The table lists the lattice parameter a and formation energy of 14 crystals of space group P6_3/mmc that contain fluorine, calculated with PBE+U in VASP. Unlike the other columns, the mean atomic mass is taken from the formula, not from the calculations.

```
crystal     mean atomic mass (u)  a (Å)  formation energy (eV/atom)
Cs3V2F9                     48.0  6.450                       −3.20
Cs3Mn2F9                    48.5  6.421                       −2.89
Cs2RbV2F9                   44.6  6.338                       −3.20
CsFeF3                      49.1  6.304                       −2.77
Cs2RbMn3F9                  45.8  6.285                       −3.01
Cs2KMn2F9                   41.8  6.235                       −2.88
Cs3FeCo2F9                  49.6  6.235                       −2.67
Cs3MgCo2F9                  47.5  6.151                       −2.91
Rb2KMn3F9                   36.4  6.145                       −3.01
Rb3Cr2F9                    38.0  6.111                       −3.10
Rb3MnCo2F9                  40.0  6.074                       −2.77
Rb3FeCo2F9                  40.1  6.062                       −2.70
Rb3Fe2NiF9                  39.9  6.056                       −2.73
K3FeCo2F9                   30.8  5.961                       −2.70
```

No crystal here exceeds Cs3V2F9 in lattice parameter a, and none falls below K3FeCo2F9. As a tendency, the lattice parameter a is larger in those crystals whose mean atomic mass is higher. The tendency does not hold for Cs3FeCo2F9 and Cs2RbV2F9. Although Cs3FeCo2F9 has a higher mean atomic mass (49.6 u, compared with 44.6 u), its lattice parameter a is smaller: 6.235 Å against 6.338 Å. Likewise, Rb3FeCo2F9 has the higher mean atomic mass when compared with Rb2KMn3F9 (40.1 u against 36.4 u), but the lattice parameter a of Rb3FeCo2F9, 6.062 Å, is smaller than that of Rb2KMn3F9, 6.145 Å. A mean lattice parameter a of 6.302 Å is found for the 8 crystals that contain caesium, compared with 6.068 Å for the rest. Along K3FeCo2F9 5.961 Å, Rb3FeCo2F9 6.062 Å, Cs3FeCo2F9 6.235 Å, where a single element moves down its group, the lattice parameter a grows at every step.